**Calculated ionisation energy, electron affinity and minimum direct gap for films with (110) faces**

For 9 films with (110) faces, the ionisation energy, electron affinity and minimum direct gap were calculated with HSE03, using VASP 6.6.1, and are collected in the following table. All structures used here had first been relaxed with r2SCAN.

```
crystal        crystal structure   film  ionisation energy (eV)  electron affinity (eV)  minimum direct gap (eV)
Si2GeC(110)                I-42d  3.5 Å                   5.215                    4.10                    1.502
GaCuTe2(110)               I-42d  6.4 Å                   5.387                    4.50                    1.204
InSb(110)            zinc blende  6.9 Å                   4.868                    4.26                    1.244
ZnO(110)               rock salt  9.1 Å                   5.993                    4.69                    1.304
BAs(110)             zinc blende  8.5 Å                   5.566                    4.53                    1.896
ZrCoBi(110)         half-Heusler  4.4 Å                   4.043                    3.49                    0.784
CuInS2(110)                I-42d  7.8 Å                   5.684                    4.13                    1.553
TlPbI3(110)                 Cmcm  4.4 Å                   6.506                    4.35                    2.156
Sn4PbSe5(110)             I4/mmm  9.0 Å                   4.238                    3.65                    0.615
```

Where the ionisation energy is higher, the minimum direct gap is mostly larger too. An exception is seen with ZnO(110) and BAs(110): ZnO(110) has the higher ionisation energy (5.993 eV against 5.566 eV), yet its minimum direct gap (1.304 eV) is smaller than that of BAs(110) (1.896 eV).